Using Quantum ESPRESSO with PBEsol, I calculated the formation energy and band gap of 15 crystals that contain magnesium, as listed below. The mean atomic mass was not a result of the calculations but followed from the formula.

```
crystal        structure  formation energy (eV/atom)  mean atomic mass (u)  band gap (eV)
Mg3Be2O5            Imm2                       -2.62                    17           4.08
MgGeN2            Pna2_1                       -0.71                    31           2.76
YMgTl              P-62m                       -0.42                   106           0.00
Mg3AsP              Pmm2                       -0.55                    36           1.18
Mg3CdH5F3           Amm2                       -1.28                    21           2.56
LaMg3Si2          P6/mmm                       -0.21                    45           0.00
BaSrMg4Sb4          C2/m                       -0.77                    81           0.85
MgSi2GeP4            I-4                       -0.15                    35           0.00
MgAl2Si2           P-3m1                       -0.01                    27           0.00
Mg2ZnCd2O5            Cm                       -1.74                    42           0.82
Mg3Sc         Cu3Au type                       -0.03                    29           0.00
Mg3CuAg4            C222                       -0.15                    71           0.00
MgIn2GeO6         P4/mmm                       -1.33                    42           0.00
SrLi2MgAsPO8          P3                       -2.39                    26           4.45
MgNi2Sb          Heusler                       -0.24                    66           0.00
```

MgAl2Si2 had the highest formation energy in the table (-0.01 eV/atom), and Mg3Be2O5 had the lowest formation energy (-2.62 eV/atom). The formation energy and the band gap tended to move in opposite directions: where the formation energy was higher, the band gap was mostly smaller. One exception was MgGeN2: its formation energy was higher than that of Mg2ZnCd2O5 (-0.71 eV/atom against -1.74 eV/atom), yet its band gap was larger (2.76 eV against 0.82 eV). The comparison of Mg3AsP with MgIn2GeO6 was one more case that did not follow the trend. The formation energy was higher for Mg3AsP, at -0.55 eV/atom compared with -1.33 eV/atom for MgIn2GeO6, yet the band gap of Mg3AsP was larger, at 1.18 eV compared with 0.00 eV. The 4 crystals that contain oxygen had a mean formation energy of -2.02 eV/atom, against -0.41 eV/atom for the rest.